Calculated net spin moment per atom and degree of spin polarisation near the Fermi level of crystals that contain tantalum

All values below come from PBE calculations in VASP and give the net spin moment per atom and degree of spin polarisation near the Fermi level of 10 crystals that contain tantalum.

| crystal | structure | net moment per atom (μB) | degree of spin polarisation (%) |
|---|---|---|---|
| ScTaFe3Pt3 | P-4m2 | 0.71 | 85.69 |
| TaVCN | Pmm2 | 0.03 | 4.80 |
| TaCoRe | P3m1 | 0.71 | 48.66 |
| TaVTe8 | P422 | 0.05 | 1.99 |
| Ta4NbCrC4 | C2/m | 0.16 | 35.86 |
| Ta2MnFe | P4/mmm | 0.19 | 57.99 |
| TaCrN2 | P4/mmm | 0.60 | 10.01 |
| TiTaCo6 | P4/mmm | 0.53 | 59.44 |
| TaMnMoP3 | R3 | 0.13 | 6.26 |
| TaVS5 | Amm2 | 0.12 | 39.47 |

Of all entries, TaVTe8 shows the lowest degree of spin polarisation near the Fermi level, 1.99 %, and ScTaFe3Pt3 the highest degree of spin polarisation near the Fermi level, 85.69 %. Crystals with a larger net spin moment per atom tend to have a higher degree of spin polarisation near the Fermi level as well. Compare TaCoRe with TiTaCo6: the net spin moment per atom of TaCoRe is larger at 0.71 μB (against 0.53 μB), but its degree of spin polarisation near the Fermi level of 48.66 % is lower than the 59.44 % of TiTaCo6. A further exception involves TaCrN2 and Ta2MnFe. Of the two, TaCrN2 has the larger net spin moment per atom (0.60 μB versus 0.19 μB) and yet the lower degree of spin polarisation near the Fermi level (10.01 % versus 57.99 %). The mean degree of spin polarisation near the Fermi level is 15.42 % for the 3 crystals that contain vanadium and 43.42 % for all others.